I computed mean nearest-neighbour distance and density for 9 crystals of space group R3m with PBEsol, using Quantum ESPRESSO. The results are in the table. The mean atomic mass is not a calculated result. It follows from the formula.

| crystal | mean atomic mass (u) | mean nearest-neighbour distance (Å) | density (g/cm³) |
|---|---|---|---|
| Cd2SnPb2Te5 | 140 | 3.071 | 7.7 |
| Cd3Hg2Te5 | 138 | 2.818 | 6.6 |
| GePb5C4 | 116 | 2.329 | 9.3 |
| Cd2TeS | 96 | 2.623 | 5.4 |
| Cd2AsCl | 84 | 2.596 | 4.8 |
| NiAgAsCl | 69 | 2.393 | 6.6 |
| Si2GeSn | 62 | 2.420 | 4.3 |
| Ga2PN | 46 | 2.065 | 4.9 |
| MgGa3InCdO8 | 42 | 2.022 | 6.1 |

Crystals with a higher mean atomic mass mostly have a larger mean nearest-neighbour distance too. Compare GePb5C4 and Cd2AsCl. The mean atomic mass of GePb5C4 is higher (116 u against 84 u), but its mean nearest-neighbour distance, 2.329 Å, is smaller than that of Cd2AsCl, 2.596 Å. Cd2SnPb2Te5 has the largest mean nearest-neighbour distance in the table, 3.071 Å. MgGa3InCdO8 has the smallest, 2.022 Å.

Some of these crystals exist only on paper. Whether all of them can be made is not something these calculations show.